### Table: maximum atomic spin moment and mean nearest-neighbour distance for crystals that contain oxygen

For 10 crystals that contain oxygen, the maximum atomic spin moment and mean nearest-neighbour distance were computed with PBE in VASP. The table shows them.

```
crystal    structure  max. spin moment of an atom (μB)  mean nearest-neighbour distance (Å)
MnZnO2          C2/m                             4.397                                 2.17
NaNb2FeO6     P4/mmm                             3.250                                 2.15
Sr2HfRuO6       C2/m                             1.401                                 2.12
Li4VSbO6          C2                             1.739                                 2.04
NaYMn2O6       P-6m2                             2.676                                 2.04
Ta3CrO8         Immm                             2.693                                 2.01
ZnCuO2        Pmc2_1                             0.560                                 1.99
HfVO4        P-42_1m                             1.027                                 1.95
CrO2          P4_2nm                             1.844                                 1.88
VTeO4         P2_1/c                             0.996                                 1.87
```

The mean nearest-neighbour distance is largest for MnZnO2 (2.17 Å) and smallest for VTeO4 (1.87 Å). In most cases, the crystal with the larger mean nearest-neighbour distance also has the larger maximum atomic spin moment. Sr2HfRuO6 and Ta3CrO8 go against this. The mean nearest-neighbour distance of Sr2HfRuO6 is larger (2.12 Å against 2.01 Å), but its maximum atomic spin moment is smaller (1.401 μB against 2.693 μB). A further exception is ZnCuO2 compared with CrO2. ZnCuO2 has the larger mean nearest-neighbour distance (1.99 Å versus 1.88 Å), while its maximum atomic spin moment of 0.560 μB is smaller than that of CrO2, which is 1.844 μB.